### Calculated distance to the site's neighbours and change in volume per atom for chlorine-doped crystals

We use UPET with PET-OMat-S to calculate the distance to the site's neighbours and change in volume per atom of 7 chlorine-doped crystals. The table shows the results.

```
crystal   crystal structure                      defect  mean distance to neighbours (Å)  change in volume (%)
MgSe              rock salt  Cl-doped, cell of 54 atoms                           2.8644                  −0.2
MgZnSe2              P4/mmm  Cl-doped, cell of 32 atoms                           2.8141                   0.3
RuS2                   Pa-3  Cl-doped, cell of 24 atoms                           2.4632                   0.9
CdBiS2Br               C2/m  Cl-doped, cell of 30 atoms                           2.9073                   1.2
MgSiO3                 C2/m  Cl-doped, cell of 30 atoms                           2.0745                   1.3
SiC             zinc blende  Cl-doped, cell of 54 atoms                           2.2993                   1.6
CaCO3                  R-3c  Cl-doped, cell of 40 atoms                           2.1880                   3.6
```

As a rule, the table shows a smaller distance to the site's neighbours for crystals whose change in volume per atom is larger. Compared with Cl-doped MgZnSe2, Cl-doped CdBiS2Br goes against the trend. It has a larger change in volume per atom, 1.2 % instead of 0.3 %, and still its distance to the site's neighbours of 2.9073 Å is larger than the 2.8141 Å of Cl-doped MgZnSe2. Taking the 3 crystals that contain magnesium as one group, we obtain a mean change in volume per atom of 0.5 %. The other crystals give 1.8 %.